The volume per atom and effective electron mass of crystals that contain sodium

Using GPAW 26.7.0 at the LDA level, we obtain the volume per atom and effective electron mass for 13 crystals that contain sodium. The table below summarizes them.

| crystal | structure | volume per atom (Å³) | electron mass (mₑ) |
|---|---|---|---|
| NaGaTe2 | I-42d | 31.64 | 0.18 |
| BaNaP | P-62m | 26.73 | 0.30 |
| NaBiSe2 | R-3m | 25.35 | 0.16 |
| Na4Mg3ZnAs4 | I-42m | 21.03 | 0.10 |
| NaAg2PS4 | P-42c | 20.99 | 0.24 |
| NaLi2Bi | Heusler | 19.75 | 0.25 |
| NaLiSe | P4/nmm | 18.79 | 0.23 |
| NaLi2Sb | Heusler | 18.45 | 0.26 |
| NaLiS | P4/nmm | 16.50 | 0.31 |
| Na2H2SeO | Pm | 14.52 | 0.32 |
| NaLi2P | Heusler | 14.35 | 0.30 |
| NaBiO3 | R3c | 12.69 | 0.59 |
| NaPO3 | R-3c | 7.85 | 1.10 |

As a rule, though not without exception, the crystals with the larger effective electron mass show the smaller volume per atom. BaNaP and NaLiSe depart from the trend. With an effective electron mass of 0.30 mₑ, BaNaP exceeds NaLiSe (0.23 mₑ), yet the volume per atom of BaNaP, 26.73 Å³, is larger than that of NaLiSe, 18.79 Å³. Averaged over the 3 crystals that contain oxygen, the effective electron mass is 0.67 mₑ. For the rest of the table it is 0.23 mₑ.